# Selected point defects in crystals that contain aluminium: calculated distance to the site's neighbours and change in volume per atom

The 15 point defects in crystals that contain aluminium below are listed with their distance to the site's neighbours and change in volume per atom, computed by r2SCAN in VASP.

```
crystal	crystal structure	defect	mean distance to neighbours (Å)	change in volume (%)
AlN	zinc blende	Ge-doped, cell of 54 atoms	1.88	0.1
AlPO4	C222_1	Zn-doped, cell of 24 atoms	1.90	-0.1
YScAl2N4	P2/m	Mg-doped, cell of 32 atoms	2.28	-0.7
ScAlGaN3	P3m1	Pb-doped, cell of 24 atoms	2.33	3.8
TiAlCu2	Heusler	25% V	2.60	-0.5
Al2SbAs	R3m	Sn-doped, cell of 28 atoms	2.61	-0.1
Al2Hg3S6	R3	Sn-doped, cell of 33 atoms	2.62	1.7
Cr2AlC	P6_3/mmc	Si-doped, cell of 32 atoms	2.70	-0.8
AlInCu	Ima2	25% Zn	2.77	-0.1
ZrMn4Al8	I4/mmm	12.5% Ga	2.83	-0.1
TiAl3	I4/mmm	8.33% In	2.90	3.0
AlP	zinc blende	12.5% Br	2.98	4.0
Al2In	CdI2 type	Ga-doped, cell of 27 atoms	3.01	0.4
Nb3Al	Pm-3n	16.7% Zr	3.06	3.3
HfAl2	P6_3/mmc	Ti-doped, cell of 36 atoms	3.09	-0.6
```

Sorting by change in volume per atom does not bring the values of distance to the site's neighbours into any recognizable order.